### Crystals that contain sodium and their bulk modulus, Young's modulus, Debye temperature and mean nearest-neighbour distance

For each of 12 crystals that contain sodium, the bulk modulus, Young's modulus, Debye temperature and mean nearest-neighbour distance were calculated using MACE-MPA-0 as implemented in MACE 0.3.16, and the results are collected in the following table.

```
crystal        structure  bulk modulus (GPa)  Young's modulus (GPa)  elastic Debye temperature (K)  mean nearest-neighbour distance (Å)
NaLi2C3N3O3           Cm                  26                   18.3                          280.1                               1.4645
NaLiS2              P3m1                  26                   28.2                          287.1                               2.4644
NaF            rock salt                  38                   67.5                          453.5                               2.3705
Na4TiSnO6             C2                  83                  130.8                          518.5                               2.1301
Na4Mg2SeS3          Fmm2                  28                   35.2                          292.6                               2.6729
KNaTaNbO6           Pmmm                 174                  254.8                          602.9                               2.1706
NaLi3Cu4O4          Imm2                  57                   71.7                          379.7                               1.9309
Na4ClF3            Pm-3m                  35                   47.8                          370.4                               2.5482
Na2AlGaSi4O12         C2                 118                  177.4                          678.7                               1.7366
KNaH2             P4/mmm                  20                   34.5                          392.0                               2.6484
Na2TeO3              P-3                  31                   41.0                          268.2                               2.0823
Na4SeSO8            F222                  38                   51.5                          369.2                               1.8129
```

Crystals with a higher Debye temperature generally also have a higher Young's modulus, although the trend is not without exceptions. KNaH2 and Na4SeSO8 depart from this trend: KNaH2 has the higher Debye temperature (392.0 K against 369.2 K), yet its Young's modulus is lower (34.5 GPa against 51.5 GPa). The values of Debye temperature span the interval between 268.2 K, for Na2TeO3, and 678.7 K, for Na2AlGaSi4O12. The 3 crystals that contain lithium have a mean Debye temperature of 315.6 K, compared with 438.4 K for the remainder.